The table below lists the band gap and lattice parameter b of 10 crystals of space group Fmm2 that contain phosphorus, which we calculate with PBE in SIESTA.

| crystal | band gap (eV) | b (Å) |
|---|---|---|
| CuPd5As2P2 | 0.000 | 8.519 |
| Cu3AsP2Cl2 | 0.000 | 8.168 |
| Ga4In4Sb5AsP2 | 0.000 | 8.812 |
| Ga4In4SbAs5P2 | 0.000 | 8.463 |
| Na3VP2Cl2 | 0.578 | 8.928 |
| K2Zr2Au2PN3 | 0.710 | 8.849 |
| Rb2Zr2Au2PN3 | 0.862 | 9.043 |
| Cs2Zr2Au2PN3 | 1.002 | 9.156 |
| Al2GaIn5P8 | 1.142 | 8.216 |
| Li3PSe2S2 | 2.270 | 8.261 |

The lattice parameter b is largest for Cs2Zr2Au2PN3, at 9.156 Å, and smallest for Cu3AsP2Cl2, at 8.168 Å. We find no clear connection between the band gap and the lattice parameter b of these crystals. For the crystals that contain zirconium, 3 in number, the mean lattice parameter b is 9.016 Å, while the remaining crystals average 8.481 Å.

The calculations do not establish that all of these crystals can be made. Several of them exist only in theory.